For 18 point defects in crystals that contain silicon, the distance to the site's neighbours, change in volume per atom and maximum gap near the Fermi level were calculated with PBE in the unnamed plane-wave code, and the results are collected in the following table.

```
crystal      crystal structure                      defect  mean distance to neighbours (Å)  change in volume (%)  max. gap near the Fermi level (eV)
RuSi                     P2_13                    12.5% Fe                           2.6617                −1.948                                 0.2
Si3Ge5                    P3m1  As-doped, cell of 72 atoms                           2.5015                 0.325                                 0.2
Si7Ge8Sn                    Cm  Al-doped, cell of 32 atoms                           2.4769                 0.591                                 0.3
Si                     diamond                     1.85% P                           2.3690                −0.407                                 0.5
SiSn                       R3m   B-doped, cell of 30 atoms                           2.3337                −2.763                                 0.3
Si5GeN8                    I-4  Bi-doped, cell of 56 atoms                           2.1860                 3.061                                 1.9
SiGeSnN4                P2_1/m  Ce-doped, cell of 28 atoms                           2.1835                 2.204                                 1.1
Ti3Si3N8                   P-6  Sb-doped, cell of 42 atoms                           2.0743                 2.902                                 1.5
SiC                       R-3m                    7.14% Ga                           2.0389                 0.957                                 0.2
Si3Ge2SnN8                  Pm  Hf-doped, cell of 28 atoms                           2.0219                 5.167                                 2.1
Mg2SiSnO6                   R3  Ti-doped, cell of 40 atoms                           1.9933                −1.309                                 3.6
Si3Se2O4                    C2  Sb-doped, cell of 27 atoms                           1.9868                 2.437                                 0.8
In4SiGe3O14               R-3m  Al-doped, cell of 44 atoms                           1.9235                −0.090                                 1.2
SiGeO4                  P2_1/c  Cr-doped, cell of 48 atoms                           1.9080                −0.063                                 1.0
Si3Ge3N8                   P-6   C-doped, cell of 42 atoms                           1.8632                 0.885                                 1.9
WSiO4                    I-4m2  Al-doped, cell of 24 atoms                           1.7556                 6.387                                 2.2
ZrSi2N4                     Pm                     6.25% O                           1.6506                −1.750                                 1.1
Si2GeO6                     C2   B-doped, cell of 36 atoms                           1.4758                −3.320                                 4.2
```

In general, a larger distance to the site's neighbours is accompanied by a smaller maximum gap near the Fermi level, although the relation is not strict. The tendency does not hold for Bi-doped Si5GeN8 and Sb-doped Si3Se2O4. Here Bi-doped Si5GeN8 has the larger distance to the site's neighbours (2.1860 Å, against 1.9868 Å for Sb-doped Si3Se2O4), but its maximum gap near the Fermi level, 1.9 eV, is larger than the 0.8 eV found for Sb-doped Si3Se2O4. A further exception is provided by Ti-doped Mg2SiSnO6 and ZrSi2N4 with 6.25% O. The larger distance to the site's neighbours is found for Ti-doped Mg2SiSnO6 (1.9933 Å against 1.6506 Å), yet its maximum gap near the Fermi level of 3.6 eV is larger than the 1.1 eV obtained for ZrSi2N4 with 6.25% O. The crystals SiC with 7.14% Ga and Hf-doped Si3Ge2SnN8 have nearly the same distance to the site's neighbours (2.0389 Å and 2.0219 Å), yet their maximum gaps near the Fermi level differ clearly (0.2 eV and 2.1 eV). A mean maximum gap near the Fermi level of 2.2 eV is obtained for the 6 crystals that contain oxygen, as compared with 0.9 eV for the others.